We calculated the volume per atom and density of 12 crystals of space group R-3m that contain mercury with MACE-MPA-0 in MACE 0.3.16. The table gives the values. The column for mean atomic mass was filled in from the formulas, not from the calculations.

```
crystal	volume per atom (Å³)	density (g/cm³)	mean atomic mass (u)
HgSn3Se4	26.7	6.78	109.1
Na4HgP2	26.1	3.22	50.6
HgPb2B2O6	14.1	7.87	66.6
Hg2TeS	25.8	9.03	140.2
HgPbSe2	26.9	8.74	141.4
InHg	27.1	9.66	157.7
Cd3HgSe4	24.0	7.40	106.7
LuYHg6	23.4	13.03	183.4
Hg2SeS	23.3	9.14	128.1
ZrHgN2	13.7	9.70	80.0
HgSn3S4	24.0	5.93	85.6
K4HgP2	35.2	2.82	59.8
```

The density ranged from 2.82 g/cm³ for K4HgP2 to 13.03 g/cm³ for LuYHg6, so these two crystals had the lowest and the highest density in the set. The mean atomic mass and the density mostly rose together: crystals with a higher mean atomic mass generally showed a higher density. Comparing HgPbSe2 with ZrHgN2 went against the tendency: the mean atomic mass of HgPbSe2 was higher (141.4 u against 80.0 u), yet its density was lower (8.74 g/cm³ against 9.70 g/cm³). HgPbSe2 had heavier atoms than ZrHgN2 and was still less dense. The reason was the volume per atom, which was 26.9 Å³ for HgPbSe2 and 13.7 Å³ for ZrHgN2.